The following table contains calculated change in volume per atom and distance to the site's neighbours for 14 point defects in crystals that contain carbon. All calculations used PET-OMat-S and were run in UPET 0.3.1.

```
crystal    crystal structure                      defect  change in volume (%)  mean distance to neighbours (Å)
Zr3Al4C6                R-3m                     16.7% P                  6.66                             2.63
Ge7C                      Cm                    7.14% Al                  0.20                             2.51
Ge7SnC4                 P3m1                       25% P                 12.01                             2.45
Zr2Hf2CN3               R-3m  Sn-doped, cell of 32 atoms                  1.83                             2.44
SiGe2C                  Pmm2                     6.25% P                  1.79                             2.39
MnCoTeC               Pmn2_1   P-doped, cell of 32 atoms                  2.34                             2.34
TiTa3C4                 Pmmm  Hf-doped, cell of 32 atoms                  0.58                             2.26
TiSiC2                P6_3mc   P-doped, cell of 32 atoms                  3.08                             2.26
Hf2TaWC3                 R3m  Nb-doped, cell of 28 atoms                  0.15                             2.26
TaNbC2                 P-6m2   W-doped, cell of 36 atoms                 -0.62                             2.24
Ta4CN                  P-3m1  Nb-doped, cell of 24 atoms                  0.17                             2.21
Hf4CN                   Cmmm                     6.25% V                 -1.87                             2.14
SiC                   P6_3mc                       25% N                 -2.17                             1.87
LuB2C2                P4/mbm                     12.5% N                 -0.34                             1.53
```

Crystals with a larger distance to the site's neighbours generally also have a larger change in volume per atom, although the trend is not without exceptions. The trend does not hold for Ge7C with 7.14% Al and P-doped TiSiC2. The distance to the site's neighbours is larger for Ge7C with 7.14% Al (2.51 Å) than for P-doped TiSiC2 (2.26 Å), but the change in volume per atom of Ge7C with 7.14% Al, 0.20 %, is smaller than the 3.08 % of P-doped TiSiC2. The mean distance to the site's neighbours is 2.45 Å for the 3 crystals that contain germanium and 2.20 Å for those that do not. Across the table, the distance to the site's neighbours is largest for Zr3Al4C6 with 16.7% P (2.63 Å) and smallest for LuB2C2 with 12.5% N (1.53 Å). A similar distance to the site's neighbours does not imply a similar change in volume per atom: Ge7SnC4 with 25% P and Sn-doped Zr2Hf2CN3 have a distance to the site's neighbours of 2.45 Å and 2.44 Å respectively, whereas their changes in volume per atom are 12.01 % and 1.83 %.